## Mean nearest-neighbour distance, minimum direct gap and electron affinity calculated for films with (11-20) faces that contain sulfur

Below are the calculated mean nearest-neighbour distance, minimum direct gap and electron affinity of 6 films with (11-20) faces that contain sulfur. All values come from r2SCAN+rVV10 calculations in the unnamed plane-wave code.

| crystal | crystal structure | film | mean nearest-neighbour distance (Å) | minimum direct gap (eV) | electron affinity (eV) |
|---|---|---|---|---|---|
| ZnS(11-20) | wurtzite | 5.8 Å | 2.2673 | 3.27 | 3.2 |
| MgCdS2(11-20) | P3m1 | 8.1 Å | 2.4185 | 2.98 | 3.6 |
| Zn4TeSe2S(11-20) | P3m1 | 10.0 Å | 2.3839 | 2.15 | 3.5 |
| CdS(11-20) | wurtzite | 10.3 Å | 2.4921 | 2.15 | 4.2 |
| CdPbSeS(11-20) | R3m | 4.2 Å | 2.5748 | 1.96 | 3.3 |
| SnPbSeS(11-20) | R3m | 10.7 Å | 2.6674 | 0.88 | 3.8 |

As a tendency, the mean nearest-neighbour distance is smaller for the crystals with a larger minimum direct gap. The tendency fails for MgCdS2(11-20) and Zn4TeSe2S(11-20). Although MgCdS2(11-20) has the larger minimum direct gap, 2.98 eV against 2.15 eV, its mean nearest-neighbour distance of 2.4185 Å is larger than the 2.3839 Å of Zn4TeSe2S(11-20). SnPbSeS(11-20) shows the largest mean nearest-neighbour distance in the table, 2.6674 Å, while ZnS(11-20) shows the smallest, 2.2673 Å.